In VASP, with LDA, the band gap and mean nearest-neighbour distance were calculated for 8 sheets that contain tungsten, and the table reports the results.

```
crystal                    form  band gap (eV)  mean nearest-neighbour distance (Å)
NbWTeS3            single layer            0.0                                2.458
WSe2       parallel, Se over Se            1.5                                2.512
W3TeSe5            single layer            1.6                                2.531
WSeS                   4 layers            0.0                                2.434
NbWTe3S            single layer            0.0                                2.570
ReWSe4             single layer            0.0                                2.501
ReWS4              single layer            0.0                                2.377
W3TeSe2S3          single layer            1.7                                2.448
```

The mean nearest-neighbour distance ranges from 2.377 Å for ReWS4 to 2.570 Å for NbWTe3S. Between the band gap and the mean nearest-neighbour distance, no clear relation can be seen in these results.